Films with (11-20) faces compared by surface energy and mean nearest-neighbour distance

This table gives the surface energy and mean nearest-neighbour distance of 9 films with (11-20) faces. The figures were calculated, using PET-OMAD-S within UPET.

```
crystal,crystal structure,film,surface energy (J/m²),mean nearest-neighbour distance (Å)
TiB2(11-20),P6/mmm,10.6 Å,4.03,1.9253
TaN(11-20),WC type,8.7 Å,3.04,2.1335
Ti2InC(11-20),P6_3/mmc,7.8 Å,2.35,2.2693
Be(11-20),hcp,10.2 Å,2.33,2.1845
Zr2SnC(11-20),P6_3/mmc,8.4 Å,2.06,2.4050
SnGeSiC(11-20),P3m1,7.4 Å,1.00,2.0476
CuAuPdSn2(11-20),P3m1,8.9 Å,0.79,2.6321
Ga3AlAs4(11-20),P3m1,4.0 Å,0.57,2.4054
Li5Mg(11-20),P-6m2,4.6 Å,0.52,2.9498
```

The largest mean nearest-neighbour distance in the table belongs to Li5Mg(11-20), at 2.9498 Å, and the smallest to TiB2(11-20), at 1.9253 Å. The mean nearest-neighbour distance and the surface energy tend to move in opposite directions: a larger mean nearest-neighbour distance mostly goes with a lower surface energy. The trend does not hold for Ti2InC(11-20) and SnGeSiC(11-20). Although the mean nearest-neighbour distance of Ti2InC(11-20) is larger (2.2693 Å against 2.0476 Å), its surface energy of 2.35 J/m² is higher than the 1.00 J/m² of SnGeSiC(11-20). Compare Zr2SnC(11-20) and Ga3AlAs4(11-20): their mean nearest-neighbour distances are almost equal, at 2.4050 Å and 2.4054 Å, whereas their surface energies differ markedly, at 2.06 J/m² and 0.57 J/m².